Unnamed-code calculations with PBEsol give the band gap and mean nearest-neighbour distance listed here for 6 crystals of space group Pmn2_1 that contain germanium.

| crystal | band gap (eV) | mean nearest-neighbour distance (Å) |
|---|---|---|
| TiGeO4 | 1.646 | 1.9023 |
| Ru4SiGe | 0.000 | 2.4622 |
| Pd2SiGe | 0.000 | 2.4583 |
| CoCuGe2 | 0.000 | 2.3441 |
| ZrGeO4 | 1.972 | 1.9425 |
| HfGeO4 | 2.074 | 1.9419 |

TiGeO4 1.646 eV, ZrGeO4 1.972 eV, HfGeO4 2.074 eV: only one element changes, down the group, and the band gap grows with each step. A smaller mean nearest-neighbour distance is mostly found in crystals whose band gap is larger.

An exception: ZrGeO4 has a larger band gap than TiGeO4 (1.972 eV against 1.646 eV), while its mean nearest-neighbour distance is larger (1.9425 Å against 1.9023 Å). The 3 crystals that contain oxygen have a mean band gap of 1.897 eV, the others one of 0.000 eV.